The table lists the densities of states near the Fermi level of 7 crystals that contain aluminium, calculated with rSCAN in Quantum ESPRESSO. The geometries come from an earlier relaxation with PBEsol. Only the mean atomic mass comes from the formula. It is not an outcome of the calculations.

```
crystal      structure  DOS within 0.2 eV of the Fermi level (states/eV per atom)  mean atomic mass (u)
TiCr3Al2C2        P3m1                                                       0.54                 35.23
Al4Ni4CuIr          Cm                                                       0.39                 59.85
Al3Cu       Cu3Au type                                                       0.33                 36.12
Al2NiPt         Pmn2_1                                                       0.33                 76.93
Al3Cu            P-3m1                                                       0.32                 36.12
Al3Cu           P4/mmm                                                       0.28                 36.12
NbAlC2           P-6m2                                                       0.25                 35.98
```

Of the crystals in the table, TiCr3Al2C2 has the highest density of states near the Fermi level, 0.54 states/eV per atom, and NbAlC2 the lowest density of states near the Fermi level, 0.25 states/eV per atom. Knowing the density of states near the Fermi level of a crystal here says little about its mean atomic mass.